The table lists formation energy and mean nearest-neighbour distance for 11 crystals that contain indium, calculated with PET-OMAD-S+D3(BJ) in UPET 0.3.1. The mean atomic mass in the table comes from the formula of each crystal rather than from the calculations.

| crystal | structure | formation energy (eV/atom) | mean nearest-neighbour distance (Å) | mean atomic mass (u) |
|---|---|---|---|---|
| In5SbP4 | R3m | -0.0897 | 2.54 | 82 |
| AlIn2AsP2 | P3m1 | -0.2145 | 2.47 | 66 |
| ScInBN3 | Cm | -0.7349 | 1.76 | 35 |
| AlGaInAs3 | Imm2 | -0.2363 | 2.47 | 73 |
| Al5InAs6 | P3m1 | -0.3070 | 2.45 | 58 |
| Al2InN3 | P3m1 | -0.9506 | 1.91 | 35 |
| Al5In3N8 | P3m1 | -0.8959 | 1.93 | 37 |
| Al2In4B2Sb3As5 | C2 | 0.0692 | 2.35 | 80 |
| YGa2InN4 | R3m | -0.5418 | 2.21 | 50 |
| InAlN2 | R-3m | -0.6060 | 2.12 | 42 |
| Y3ScAl6In2N12 | P31m | -1.1794 | 1.95 | 36 |

Of all the entries, In5SbP4 reaches the largest mean nearest-neighbour distance and ScInBN3 the smallest, with 2.54 Å and 1.76 Å respectively. In most pairs of crystals, the one with the higher mean atomic mass also has the larger mean nearest-neighbour distance. The tendency does not hold for Al2In4B2Sb3As5 and AlIn2AsP2. Although the mean atomic mass of Al2In4B2Sb3As5 is higher (80 u compared with 66 u), its mean nearest-neighbour distance of 2.35 Å is smaller than the 2.47 Å of AlIn2AsP2.